## Crystals of two elements compared by elastic constant C13, mean nearest-neighbour distance, bulk modulus and longitudinal speed of sound

The table below lists the elastic constant C13, mean nearest-neighbour distance, bulk modulus and longitudinal speed of sound of 7 crystals of two elements, calculated with EAM in LAMMPS.

```
crystal  structure  C13 (GPa)  mean nearest-neighbour distance (Å)  bulk modulus (GPa)  longitudinal speed of sound (km/s)
Pd3Pt5      I4/mmm        249                                 2.75               278.4                               4.485
CoCu      I4_1/amd        125                                 2.52               144.6                               5.047
CoCu         P-3m1         78                                 2.51               143.8                               5.000
CoCu8       I4/mmm        117                                 2.54               134.2                               4.763
CuAu        P4/mmm        116                                 2.71               123.4                               3.348
Ag3Au2        R-3m         85                                 2.86               122.2                               3.428
Ag3Au       P4/mmm         97                                 2.87               110.8                               3.471
```

Of all entries, CoCu (I4_1/amd) has the highest longitudinal speed of sound at 5.047 km/s, while CuAu has the lowest at 3.348 km/s. By and large, longitudinal speed of sound decreases as mean nearest-neighbour distance increases across these crystals.

One exception: Ag3Au has the larger mean nearest-neighbour distance (2.87 Å against 2.71 Å for CuAu), yet its longitudinal speed of sound (3.471 km/s) is higher than that of CuAu (3.348 km/s). Mean longitudinal speed of sound: 3.416 km/s for the 3 crystals that contain gold, 4.824 km/s for all others.